**Computed elastic constant C12 and minimum optical phonon frequency, crystals that contain nickel**

The elastic constant C12 and minimum optical phonon frequency shown here were calculated for 10 crystals that contain nickel with UPET 0.3.1 at the PET-OMat-S level.

\begin{tabular}{lrr}
\hline
crystal & C12 (GPa) & min. optical phonon at Γ (cm⁻¹) \\
\hline
CdNi2Cu2Ge (P-6m2) & 142.65 & -42.76 \\
NiPt2Si6 (P-3m1) & 126.69 & 15.23 \\
La3Ni2 (R-3) & 38.77 & 37.82 \\
Ni4PdPt2 (R3m) & 155.82 & 41.38 \\
Mn2Fe2Ni5Pt (P4mm) & 69.44 & 55.81 \\
Ni3PtGe4 (R3) & 136.78 & 64.92 \\
ThNi2 (P6/mmm) & 141.23 & 87.51 \\
NiPd2PtSi2 (P3m1) & 152.59 & 92.55 \\
ThNi2Si2 (I4/mmm) & 93.63 & 101.79 \\
NaNi2 (cubic Laves) & 54.73 & 136.46 \\
\hline
\end{tabular}

The table shows no clear relation between minimum optical phonon frequency and elastic constant C12. NaNi2 has the highest minimum optical phonon frequency in the table (136.46 cm⁻¹), and CdNi2Cu2Ge has the lowest minimum optical phonon frequency (-42.76 cm⁻¹). Any negative value among the phonon frequencies marks an imaginary mode, which indicates that the structure is not stable in this arrangement.